# On the elastic constant C11 and Young's modulus of crystals of four elements

The table lists the elastic constant C11 and Young's modulus of 10 crystals of four elements, calculated with PBE+U in the unnamed code.

```
crystal             C11 (GPa)  Young's modulus (GPa)
La2SnPbO6 (R-3)        181.26                 104.04
La2TiPbO6 (R-3)        195.59                 109.06
La2HfPbO6 (R-3)        190.05                 112.95
Li2ZrWO6 (P4/m)        205.40                 203.88
AlGaCu2O4 (P-3m1)      246.61                 164.62
GaInCu2O4 (P-3m1)      171.30                 106.58
Ba2TiPbO6 (P4/mmm)     240.74                 198.76
ScGaCu2O4 (P-3m1)      200.66                 125.01
La2ZrPbO6 (R-3)        187.27                 111.20
Sr2ZrNbO6 (P4/mmm)     328.80                 213.03
```

The Young's modulus ranges from 104.04 GPa for La2SnPbO6 to 213.03 GPa for Sr2ZrNbO6. In most cases, where the Young's modulus is higher, the elastic constant C11 is higher too. The tendency does not hold for Li2ZrWO6 and AlGaCu2O4. Although Li2ZrWO6 has a higher Young's modulus (203.88 GPa, compared with 164.62 GPa), its elastic constant C11 is lower: 205.40 GPa against 246.61 GPa. Along La2TiPbO6 109.06 GPa, La2ZrPbO6 111.20 GPa, La2HfPbO6 112.95 GPa, where a single element moves down its group, the Young's modulus grows at every step.